**Calculated effective hole mass, formation energy, lattice parameter a and effective electron mass for a set of crystals of space group P3m1 that contain sulfur**

Gathered in the table are 9 crystals of space group P3m1 that contain sulfur, together with their effective hole mass, formation energy, lattice parameter a and effective electron mass as calculated with VASP 6.6.1 using PBE+D3.

| crystal | hole mass (mₑ) | formation energy (eV/atom) | a (Å) | electron mass (mₑ) |
|---|---|---|---|---|
| Cd3Sn3Se5S | 0.8 | −0.411 | 4.2665 | 0.741 |
| Al4Te2SeS | 0.4 | −0.531 | 3.8901 | 0.595 |
| Al4TeSe2S | 0.3 | −0.637 | 3.7978 | 0.570 |
| Al4Se3S | 0.5 | −0.762 | 3.7105 | 0.488 |
| SnSeS | 0.7 | −0.415 | 3.7656 | 0.356 |
| Ga3InS4 | 0.4 | −0.671 | 3.6753 | 0.185 |
| Ga4TeSeS2 | 0.2 | −0.551 | 3.7928 | 0.133 |
| Ga4TeSe2S | 0.3 | −0.534 | 3.8405 | 0.119 |
| In4Se3S | 0.1 | −0.545 | 4.0236 | 0.083 |

Of the crystals in the table, Cd3Sn3Se5S has the largest lattice parameter a, at 4.2665 Å, while Ga3InS4 has the smallest, at 3.6753 Å. Taken together, the entries show the formation energy growing with the lattice parameter a in most cases, so that a larger lattice parameter a mostly goes with a higher formation energy. A counterexample is provided by In4Se3S, whose lattice parameter a is larger than that of SnSeS (4.0236 Å against 3.7656 Å) while its formation energy is lower (−0.545 eV/atom against −0.415 eV/atom).